The table holds calculated band gaps. It covers 11 crystals that contain rubidium. The method is MS2, and the program is GPAW. The structures used here come from an earlier relaxation with PBE. The column of mean atomic mass comes from the chemical formula alone.

```
crystal            band gap (eV)  mean atomic mass (u)
CsRb (CsCl type)            0.00                   109
RbPbIBr2 (P4/mmm)           1.51                   116
RbAu3O2 (P-3m1)             1.90                   118
RbKHgO2 (I4mm)              2.44                    71
RbIO4 (I4_1/a)              3.27                    46
RbKCd2F6 (Fm-3m)            3.31                    46
RbKZn2F6 (Fm-3m)            3.80                    37
RbNa3F4 (Imma)              5.11                    29
RbNa3F4 (Cmmm)              5.72                    29
RbKCa2F6 (Fm-3m)            6.70                    32
RbKMg2F6 (Fm-3m)            7.43                    29
```

The mean atomic masses mostly run against the band gaps. A crystal with a larger band gap usually has a lower mean atomic mass. Compare RbAu3O2 with CsRb. The band gap of RbAu3O2, 1.90 eV, is larger than the 0.00 eV of CsRb. The mean atomic mass of RbAu3O2, 118 u, is higher than the 109 u of CsRb. This goes against the tendency. RbKCa2F6 and RbNa3F4 (Imma) are a further exception. RbKCa2F6 has the larger band gap, at 6.70 eV against 5.11 eV. Its mean atomic mass is still higher, at 32 u against 29 u.